Listed here are 6 films that contain aluminium together with their ionisation energy and band gap. All values were obtained from optB86b-vdW calculations carried out in VASP. For the relaxation of the structures, which was done first, r2SCAN was used.

```
crystal          crystal structure    film  ionisation energy (eV)  band gap (eV)
AlN(10-10)                wurtzite   8.1 Å                     5.8            2.5
AlInP2(100)                  P-4m2  10.0 Å                     5.4            1.0
AlGa2As3(11-20)               P3m1  10.0 Å                     5.2            0.8
GaAlN2(11-20)                  R3m   9.4 Å                     5.8            2.0
AlGaPN(11-20)                 P3m1   5.2 Å                     5.5            1.1
Al2BAsP2(100)                I-4m2   7.3 Å                     5.0            0.2
```

At 2.5 eV, AlN(10-10) has the largest band gap in the table, and Al2BAsP2(100), at 0.2 eV, has the smallest. In most cases, a crystal with a larger band gap than another also has the higher ionisation energy of the two. A mean band gap of 1.9 eV is found for the 3 crystals that contain nitrogen, against 0.7 eV for all others in the table.